Calculated electron affinity and surface energy of films with (101) faces

For 9 films with (101) faces, the electron affinity and surface energy given below were calculated with HSE06 in VASP.

| crystal | crystal structure | film | electron affinity (eV) | surface energy (J/m²) |
|---|---|---|---|---|
| SnO2(101) | rutile | 8.0 Å | 6.013 | 1.65 |
| SrB2C2(101) | I4/mcm | 8.9 Å | 2.871 | 1.26 |
| ZrGeO4(101) | I4_1/a | 8.8 Å | 2.018 | 1.58 |
| CaWO4(101) | I4_1/a | 14.2 Å | 1.377 | 0.57 |
| TiO2(101) | I4_1/amd | 7.0 Å | 4.260 | 0.51 |
| SrAlGaS4(101) | P4/nbm | 9.2 Å | 3.104 | 0.68 |
| SiO2(101) | rutile | 9.0 Å | 2.059 | 2.08 |
| GeO2(101) | P4_12_12 | 12.3 Å | 4.564 | 0.87 |
| BeO(101) | P4_2/mnm | 7.0 Å | 1.271 | 1.72 |

The electron affinity and the surface energy show no clear relation in this table.